Each of the 9 crystals of space group P-43m below appears with its Poisson's ratio and isotopically pure lattice thermal conductivity at 300 K, computed with PET-OMAD-S in UPET 0.3.1.

```
crystal   Poisson's ratio  lattice thermal conductivity at 300 K, single isotopes (W/(m K))
Be4Te3S             0.230                                                                45
ZnBe3Se4            0.248                                                                33
Al3BAs4             0.269                                                                60
MgBe3Se4            0.278                                                                32
Zn3BeSe4            0.280                                                                17
Zn4Se3S             0.303                                                                16
Zn3HgTe4            0.318                                                                 3
Cd4TeS3             0.364                                                                 6
Cd4Se3S             0.375                                                                 8
```

Where the isotopically pure lattice thermal conductivity at 300 K is higher, the Poisson's ratio is in most cases lower. This does not hold for Cd4Se3S and Zn3HgTe4. The isotopically pure lattice thermal conductivity at 300 K of Cd4Se3S is higher (8 W/(m K) against 3 W/(m K)), while its Poisson's ratio is higher (0.375 against 0.318). For Poisson's ratio, the extremes are Cd4Se3S with 0.375 and Be4Te3S with 0.230. The 4 crystals that contain beryllium have a mean Poisson's ratio of 0.259, while the others average 0.326.